### Table of minimum direct gaps for crystals of two elements

Below you find the minimum direct gaps for 14 crystals of two elements. The numbers are calculated values. We used B3LYP in PySCF. The structures used here come from an earlier relaxation with PBE+D3(BJ). Mean atomic mass comes straight from the chemical formula, not from the calculations.

```
crystal            minimum direct gap (eV)  mean atomic mass (u)
InS (P6_3/mmc)                         1.9                  73.4
HfS2 (CdI2 type)                       3.1                  80.9
GeS2 (I-42d)                           4.0                  45.6
GeS2 (P4_2/nmc)                        2.7                  45.6
WSe2 (P6_3/mmc)                        2.6                 113.9
MoSe2 (P6_3/mmc)                       2.4                  84.6
SiS2 (P4_2/nmc)                        3.4                  30.7
InSe (P6_3/mmc)                        1.4                  96.9
SnS2 (P4_2/nmc)                        2.3                  60.9
SnS2 (CdI2 type)                       2.9                  60.9
SnSe2 (CdI2 type)                      1.9                  92.2
InTe (P6_3/mmc)                        1.3                 121.2
InS (C2/m)                             2.5                  73.4
MoS2 (P6_3/mmc)                        2.7                  53.4
```

- GeS2 (I-42d) has the largest minimum direct gap in the table, at 4.0 eV. InTe has the smallest minimum direct gap, at 1.3 eV.
- The mean atomic mass and the minimum direct gap mostly move in opposite directions here. Where the mean atomic mass is higher, the minimum direct gap is usually smaller.
- Compare WSe2 with InS (P6_3/mmc). The mean atomic mass is 113.9 u for WSe2 and 73.4 u for InS (P6_3/mmc). By the tendency, you would expect the opposite of what we find: the minimum direct gap of WSe2 is larger, 2.6 eV against 1.9 eV.
- HfS2 and SnS2 (P4_2/nmc) are another exception. HfS2 has the higher mean atomic mass (80.9 u against 60.9 u). Yet its minimum direct gap is larger: 3.1 eV against 2.3 eV.
- Here is a group series: SiS2 3.4 eV, GeS2 (P4_2/nmc) 2.7 eV, SnS2 (P4_2/nmc) 2.3 eV. Only one element is swapped, each time for the next one down. The minimum direct gap decreases at each step.
- Among the crystals that contain indium, 4 in all, the mean minimum direct gap is 1.8 eV. Among the others it is 2.8 eV.